For 20 crystals that contain zinc, the maximum zone-centre phonon frequency without LO shift and volume per atom were calculated with PET-MAD-S 1.6, using UPET, and are collected in the table that follows.

| crystal | structure | max. phonon at Γ, no LO shift (cm⁻¹) | volume per atom (Å³) |
|---|---|---|---|
| Zn6Te5Se | P-3m1 | 158.50 | 22.683 |
| Zn4Te3Se | P-43m | 189.09 | 26.998 |
| ZnTe | P6_3mc | 196.22 | 28.519 |
| ZnPd | P4/mmm | 199.47 | 13.943 |
| ZnCu | CsCl type | 209.19 | 12.418 |
| ZnAl | P4/mmm | 210.89 | 15.670 |
| ZnCd3Te3Se | R3m | 211.65 | 31.855 |
| Zn5Te2Se3 | Imm2 | 226.22 | 24.931 |
| MgZn2Ag | Heusler | 250.47 | 15.928 |
| CaZnBiF | P4/nmm | 255.36 | 20.994 |
| Mg2Zn3PbTe6 | P3m1 | 281.22 | 32.755 |
| CsZnF3 | cubic perovskite | 292.41 | 14.963 |
| Zn4SnS5 | I-4m2 | 322.86 | 21.800 |
| Zn2CdHg3S6 | P3m1 | 328.21 | 23.691 |
| ZnSiBi2 | R3m | 329.05 | 30.992 |
| ZnGeSbP | Pmm2 | 335.57 | 24.001 |
| Zn3CdS4 | P3m1 | 339.75 | 20.945 |
| K2ZnSiSe4 | I-4 | 411.13 | 27.926 |
| LiZnAlF6 | P312 | 571.67 | 9.920 |
| ZnGeN2 | R3m | 799.65 | 11.524 |

No clear tendency links the maximum zone-centre phonon frequency without LO shift with the volume per atom in this set of crystals. The volume per atom is largest for Mg2Zn3PbTe6, which reaches 32.755 Å³, and smallest for LiZnAlF6, which has 9.920 Å³.